Crystals that contain titanium: shear modulus, longitudinal speed of sound and bulk modulus

Using SevenNet 0.13.0 with SevenNet-0, shear modulus, longitudinal speed of sound and bulk modulus were computed for 9 crystals that contain titanium, and these values make up the table below. Mean atomic masses need no calculation of this kind, since they follow from the formula.

| crystal | structure | shear modulus (GPa) | longitudinal speed of sound (km/s) | mean atomic mass (u) | bulk modulus (GPa) |
|---|---|---|---|---|---|
| TiCu4GeSe6 | Cm | 12.7 | 3.7 | 70.7 | 55.8 |
| KTiSn2O6 | Amm2 | 14.1 | 4.5 | 42.0 | 51.1 |
| Ti2NiPtGe2 | P-4m2 | 24.8 | 4.5 | 82.5 | 130.4 |
| Ti4TeO3 | P-6m2 | 26.5 | 5.7 | 45.9 | 163.0 |
| HfTiPb2O6 | P4mm | 43.0 | 4.2 | 73.7 | 100.0 |
| ZrTi2NiSi4 | Pm | 44.3 | 6.2 | 44.7 | 124.4 |
| Ti2MnNi3O8 | R-3m | 53.4 | 6.7 | 32.5 | 148.9 |
| Ba4TiTa2FeO12 | I4/mmm | 68.7 | 5.6 | 60.3 | 133.6 |
| ZrTiCrN3 | Imm2 | 93.8 | 7.9 | 38.9 | 263.0 |

Of all entries, ZrTiCrN3 shows the highest shear modulus (93.8 GPa), while TiCu4GeSe6 shows the lowest (12.7 GPa). Longitudinal speed of sound and shear modulus tend to move together here, a higher longitudinal speed of sound mostly coming with a higher shear modulus. Compare ZrTi2NiSi4 with Ba4TiTa2FeO12. With 6.2 km/s against 5.6 km/s, ZrTi2NiSi4 has the higher longitudinal speed of sound, and still its shear modulus is lower: 44.3 GPa against 68.7 GPa. Both Ti4TeO3 and Ba4TiTa2FeO12 have close values of longitudinal speed of sound (5.7 km/s and 5.6 km/s), yet Ti4TeO3 has a shear modulus of 26.5 GPa and Ba4TiTa2FeO12 one of 68.7 GPa.